# Calculated Young's modulus, volume per atom, elastic constant C11 and elastic constant C13 for crystals that contain cobalt

For 9 crystals that contain cobalt, Young's modulus, volume per atom, elastic constant C11 and elastic constant C13 were calculated with EAM using LAMMPS. The results are listed below.

\begin{tabular}{lrrrrr}
\hline
crystal & structure & Young's modulus (GPa) & volume per atom (Å³) & C11 (GPa) & C13 (GPa) \\
\hline
Co2Ni3Cu3 & P-4m2 & 188 & 11.273 & 211.60 & 132.5 \\
Fe2CoPt5 & P4/mmm & 194 & 13.403 & 362.97 & 220.6 \\
Al5Co & P4/mmm & 89 & 15.658 & 142.69 & 64.8 \\
Fe2CoPd5 & P4/mmm & 161 & 13.656 & 288.69 & 172.5 \\
Fe2Co2Ni & I4mm & 146 & 11.340 & 181.21 & 156.1 \\
Co3Pd & R-3m & 160 & 12.281 & 275.86 & 117.8 \\
Fe2CoNi5 & P4/mmm & 177 & 11.123 & 285.37 & 139.0 \\
Fe2Co3Ni2Pt7 & P4mm & 166 & 12.787 & 325.05 & 201.2 \\
CoNi3Cu8Ag4 & P3m1 & 84 & 13.319 & 153.27 & 88.1 \\
\hline
\end{tabular}

The highest elastic constant C13 in the table belongs to Fe2CoPt5 at 220.6 GPa, the lowest to Al5Co at 64.8 GPa. Elastic constant C13 and elastic constant C11 tend to rise together: where elastic constant C13 is higher, elastic constant C11 is usually higher. Fe2Co2Ni and Co3Pd do not fit this pattern. Elastic constant C13 is higher for Fe2Co2Ni (156.1 GPa against 117.8 GPa), while its elastic constant C11 is lower (181.21 GPa against 275.86 GPa). Elastic constant C13 increases steadily down the group: Fe2CoNi5 139.0 GPa, Fe2CoPd5 172.5 GPa, Fe2CoPt5 220.6 GPa. Mean elastic constant C13 is 177.9 GPa for the 5 crystals that contain iron and 100.8 GPa for the rest.